The table below lists the distance to the site's neighbours and maximum atomic spin moment of 11 point defects in crystals that contain oxygen, as calculated with PBEsol+U in SIESTA.

```json
[
  {"crystal": "TiO2", "crystal structure": "I4_1/amd", "defect": "In-doped, +2.4% biaxial strain in the (001) plane, cell of 24 atoms", "mean distance to neighbours (Å)": 2.0345, "max. spin moment of an atom (μB)": 0.08},
  {"crystal": "CsCuO2", "crystal structure": "Cmcm", "defect": "25% Zn", "mean distance to neighbours (Å)": 1.9085, "max. spin moment of an atom (μB)": 0.23},
  {"crystal": "LaCuO2", "crystal structure": "R-3m", "defect": "Zn-doped, cell of 32 atoms", "mean distance to neighbours (Å)": 1.8711, "max. spin moment of an atom (μB)": 0.31},
  {"crystal": "Li2Ti6O13", "crystal structure": "C2/m", "defect": "3.85% N", "mean distance to neighbours (Å)": 2.0906, "max. spin moment of an atom (μB)": 0.54},
  {"crystal": "CdTiO3", "crystal structure": "R-3", "defect": "8.33% N", "mean distance to neighbours (Å)": 2.0142, "max. spin moment of an atom (μB)": 0.63},
  {"crystal": "ZrHf2TiO8", "crystal structure": "Pmm2", "defect": "6.25% N", "mean distance to neighbours (Å)": 2.1256, "max. spin moment of an atom (μB)": 0.78},
  {"crystal": "Mg2SnO4", "crystal structure": "spinel", "defect": "V-doped, cell of 28 atoms", "mean distance to neighbours (Å)": 1.8377, "max. spin moment of an atom (μB)": 0.95},
  {"crystal": "Zr2N2O", "crystal structure": "Immm", "defect": "25% V, +3% biaxial strain in the (100) plane", "mean distance to neighbours (Å)": 2.0079, "max. spin moment of an atom (μB)": 1.01},
  {"crystal": "NiMoO4", "crystal structure": "P2/c", "defect": "Al-doped, cell of 24 atoms", "mean distance to neighbours (Å)": 1.9334, "max. spin moment of an atom (μB)": 1.62},
  {"crystal": "Li4H3BrO3", "crystal structure": "P2_1/m", "defect": "6.25% Co", "mean distance to neighbours (Å)": 2.1209, "max. spin moment of an atom (μB)": 1.86},
  {"crystal": "ZnSnO3", "crystal structure": "R-3", "defect": "Fe-doped, cell of 40 atoms", "mean distance to neighbours (Å)": 1.9933, "max. spin moment of an atom (μB)": 3.82}
]
```

Of all the crystals listed, Fe-doped ZnSnO3 has the largest maximum atomic spin moment (3.82 μB) and In-doped TiO2 the smallest (0.08 μB). There is no obvious connection here between distance to the site's neighbours and maximum atomic spin moment.